## A table of maximum atomic spin moment and band gap for crystals that contain manganese

For 9 crystals that contain manganese, the maximum atomic spin moment and band gap were calculated with r2SCAN+rVV10 using the unnamed plane-wave code, and the results are collected in the following table. All calculations start from structures relaxed earlier with PBE.

<table>
<tr><th>crystal</th><th>structure</th><th>max. spin moment of an atom (μB)</th><th>band gap (eV)</th></tr>
<tr><td>MnHgSe2</td><td>Cm</td><td>4.282</td><td>0.44</td></tr>
<tr><td>VMnB2O6</td><td>R-3</td><td>3.979</td><td>0.00</td></tr>
<tr><td>MgMnF4</td><td>P4/mmm</td><td>4.387</td><td>3.32</td></tr>
<tr><td>SrMnF4</td><td>I4/mcm</td><td>4.175</td><td>2.84</td></tr>
<tr><td>MnFeNi</td><td>I4mm</td><td>3.242</td><td>0.00</td></tr>
<tr><td>CaMnF4</td><td>I4/mcm</td><td>4.215</td><td>3.15</td></tr>
<tr><td>MnFe6Co</td><td>I4/mmm</td><td>3.070</td><td>0.00</td></tr>
<tr><td>MnPtF6</td><td>R-3</td><td>4.014</td><td>0.93</td></tr>
<tr><td>Mn2Fe2Co2PdPt</td><td>R3m</td><td>3.654</td><td>0.00</td></tr>
</table>

Averaged over the 4 crystals that contain fluorine, the band gap is 2.56 eV. For the remaining crystals the mean is 0.09 eV. A tendency can be seen for the band gap to be larger in crystals whose maximum atomic spin moment is larger. Against this trend, MnHgSe2 has a larger maximum atomic spin moment than SrMnF4 (4.282 μB and 4.175 μB), but a band gap that is smaller, 0.44 eV as opposed to 2.84 eV.